Using the unnamed code at the PBEsol level, we calculated the density of states near the Fermi level, mean nearest-neighbour distance, maximum atomic spin moment and work function of 8 films with (111) faces. The table summarizes the results.

```
crystal	crystal structure	film	DOS within 0.2 eV of the Fermi level (states/eV per atom)	mean nearest-neighbour distance (Å)	max. spin moment of an atom (μB)	work function (eV)
LaGdPt6(111)	–	9 Å, La at the surface	0.9	2.8272	6.90	3.56
TiCo3(111)	–	8 Å, Co at the surface	1.1	2.4549	1.30	4.93
MnPt3(111)	Cu3Au type	6.7 Å	1.1	2.7110	3.94	5.39
AlFe3(111)	Cu3Au type	6.2 Å	1.2	2.4744	2.17	4.96
Fe3Pt(111)	Cu3Au type	8.5 Å	1.2	2.5675	2.80	5.03
Ti2Co3Rh3(111)	–	8 Å, Rh at the surface	1.2	2.4763	0.47	5.10
Ni3Cu(111)	Cu3Au type	8.1 Å	1.4	2.4336	0.53	5.22
Fe2Co3Pt15(111)	–	11 Å, Fe at the surface	1.4	2.6713	3.26	5.50
```

A higher density of states near the Fermi level mostly goes with a larger work function. The trend does not hold for AlFe3(111) and MnPt3(111). Although the density of states near the Fermi level of AlFe3(111) is higher (1.2 states/eV per atom versus 1.1 states/eV per atom), its work function, 4.96 eV, is smaller than that of MnPt3(111), 5.39 eV. At the extremes of work function lie Fe2Co3Pt15(111), with 5.50 eV, and LaGdPt6(111), with 3.56 eV.